For 6 single layers, the mean nearest-neighbour distance, energy above the bulk and ionisation energy were calculated with r2SCAN+D3(BJ), using the unnamed plane-wave code, and the results are collected in the following table.

\begin{tabular}{lrrr}
\hline
crystal & mean nearest-neighbour distance (Å) & energy above the bulk (J/m²) & ionisation energy (eV) \\
\hline
Bi2Se3 & 2.77 & 0.470 & 5.805 \\
ZrHf2TiS8 & 2.50 & 0.346 & 6.575 \\
Sb2Te3 & 3.02 & 0.332 & 5.078 \\
ZrSeS & 2.61 & 0.330 & 6.204 \\
SiS2 & 2.30 & 0.324 & 6.748 \\
Bi4Sb2Te9 & 3.05 & 0.299 & 5.311 \\
\hline
\end{tabular}

- Of the crystals listed, Bi4Sb2Te9 has the largest mean nearest-neighbour distance, at 3.05 Å, and SiS2 the smallest mean nearest-neighbour distance, at 2.30 Å.
- Crystals with a higher ionisation energy tend, on the whole, to have a smaller mean nearest-neighbour distance.
- Bi4Sb2Te9 departs from this tendency. Its ionisation energy is higher than that of Sb2Te3 (5.311 eV against 5.078 eV), yet its mean nearest-neighbour distance is larger (3.05 Å against 3.02 Å).